Listed below are 10 crystals with the zinc-blende structure with their density and volume per atom. The values were calculated in the unnamed code at the r2SCAN+SOC level. The column of mean atomic mass was derived from the formulas alone.

| crystal | mean atomic mass (u) | density (g/cm³) | volume per atom (Å³) |
|---|---|---|---|
| BeTe | 68 | 5.013 | 22.6 |
| BAs | 43 | 5.202 | 13.7 |
| InP | 73 | 4.697 | 25.8 |
| GaN | 42 | 6.112 | 11.4 |
| InSb | 118 | 5.569 | 35.3 |
| GaSb | 96 | 5.517 | 28.8 |
| GaAs | 72 | 5.281 | 22.7 |
| GaP | 50 | 4.131 | 20.2 |
| CdTe | 120 | 5.648 | 35.3 |
| ZnSe | 72 | 5.267 | 22.8 |

For GaN 11.4 Å³, GaP 20.2 Å³, GaAs 22.7 Å³, GaSb 28.8 Å³, where only one element moved down its group, the volume per atom increased step by step. In most cases, a higher mean atomic mass went with a larger volume per atom.